## Calculated values of density of states near the Fermi level and surface energy across films with (10-10) faces

For 10 films with (10-10) faces, the table reports the density of states near the Fermi level and surface energy. All entries come from PBEsol calculations that we run in FLEUR.

\begin{tabular}{lrrrr}
\hline
crystal & crystal structure & film & DOS within 0.2 eV of the Fermi level (states/eV per atom) & surface energy (J/m²) \\
\hline
AuSn(10-10) & NiAs type & 7.5 Å & 0.573 & 0.7 \\
Sc(10-10) & hcp & 11.4 Å & 1.893 & 1.3 \\
VMoN2(10-10) & P-3m1 & 4.8 Å & 0.530 & 2.3 \\
In3Ni2(10-10) & P-3m1 & 7.5 Å & 0.492 & 1.4 \\
HfN(10-10) & NiAs type & 8.1 Å & 0.339 & 2.4 \\
NbN(10-10) & NiAs type & 10.2 Å & 0.496 & 2.6 \\
Ru(10-10) & hcp & 7.0 Å & 1.379 & 3.4 \\
ZrHf(10-10) & R-3m & 5.4 Å & 1.314 & 1.8 \\
Nb2C(10-10) & CdI2 type & 13.5 Å & 0.655 & 3.4 \\
Al3Cu(10-10) & P-3m1 & 7.2 Å & 0.320 & 0.8 \\
\hline
\end{tabular}

We find no clear trend linking the surface energy to the density of states near the Fermi level across these crystals.